# Maximum gap near the Fermi level and distance to the site's neighbours computed for point defects in crystals that contain germanium

For 8 point defects in crystals that contain germanium, the table gives the maximum gap near the Fermi level and distance to the site's neighbours as calculated in Quantum ESPRESSO at the PBEsol level.

```json
[
  {"crystal": "Si2GeO6", "crystal structure": "C2", "defect": "12.5% B", "max. gap near the Fermi level (eV)": 4.3, "mean distance to neighbours (Å)": 1.4683},
  {"crystal": "PtGeO3", "crystal structure": "Cc", "defect": "25% Ga", "max. gap near the Fermi level (eV)": 0.5, "mean distance to neighbours (Å)": 2.0106},
  {"crystal": "SiGe5N8", "crystal structure": "Pm", "defect": "10% Al", "max. gap near the Fermi level (eV)": 2.6, "mean distance to neighbours (Å)": 1.8568},
  {"crystal": "HfGeO4", "crystal structure": "Cmmm", "defect": "Sb-doped, −0.8% biaxial strain in the (010) plane, cell of 24 atoms", "max. gap near the Fermi level (eV)": 1.6, "mean distance to neighbours (Å)": 2.0421},
  {"crystal": "MgGeN2", "crystal structure": "P3m1", "defect": "Sb-doped, +2% biaxial strain in the (0001) plane, cell of 36 atoms", "max. gap near the Fermi level (eV)": 0.2, "mean distance to neighbours (Å)": 1.9343},
  {"crystal": "Mg2TiGeO6", "crystal structure": "R3", "defect": "Au-doped, cell of 40 atoms", "max. gap near the Fermi level (eV)": 1.1, "mean distance to neighbours (Å)": 2.2571},
  {"crystal": "Si3GeO8", "crystal structure": "C2/m", "defect": "4.17% N", "max. gap near the Fermi level (eV)": 3.1, "mean distance to neighbours (Å)": 1.8269},
  {"crystal": "Ge3N4", "crystal structure": "I-43d", "defect": "Al-doped, cell of 28 atoms", "max. gap near the Fermi level (eV)": 1.9, "mean distance to neighbours (Å)": 1.8650}
]
```

Crystals with a larger maximum gap near the Fermi level mostly have a smaller distance to the site's neighbours. Sb-doped HfGeO4 and Sb-doped MgGeN2 go against this tendency. Sb-doped HfGeO4 has the larger maximum gap near the Fermi level (1.6 eV against 0.2 eV), yet its distance to the site's neighbours is larger: 2.0421 Å against 1.9343 Å. The maximum gap near the Fermi level ranges from 0.2 eV for Sb-doped MgGeN2 to 4.3 eV for Si2GeO6 with 12.5% B. The mean maximum gap near the Fermi level is 3.3 eV among the 3 crystals that contain silicon and 1.1 eV among the rest.